**Calculated mean nearest-neighbour distance and band gap for a set of sheets that contain selenium**

For 11 sheets that contain selenium, the mean nearest-neighbour distance and band gap given below were computed with the unnamed plane-wave code at the r2SCAN level.

| crystal | mean nearest-neighbour distance (Å) | band gap (eV) |
|---|---|---|
| Ga3InTe2SeS | 2.5043 | 1.59 |
| W2MoTe3Se3 | 2.6014 | 1.34 |
| WMo2Te3Se3 | 2.5999 | 1.29 |
| BiSbTeSeS | 2.7500 | 1.29 |
| HfSeS | 2.5900 | 1.23 |
| Zr2SeS3 | 2.5857 | 1.23 |
| Bi2Sb2Te3Se2S | 2.8537 | 0.88 |
| TiSn2Se3S3 | 2.5291 | 0.37 |
| VWSe4 | 2.5065 | 0.00 |
| Ge4Te3Se4S | 2.5533 | 0.00 |
| GeTeSe | 2.6497 | 0.00 |

A comparison of the mean nearest-neighbour distance with the band gap yields no discernible pattern across this set. The comparison of Ga3InTe2SeS with VWSe4 is instructive: the mean nearest-neighbour distance is practically equal (2.5043 Å versus 2.5065 Å), while the band gap differs clearly (1.59 eV versus 0.00 eV).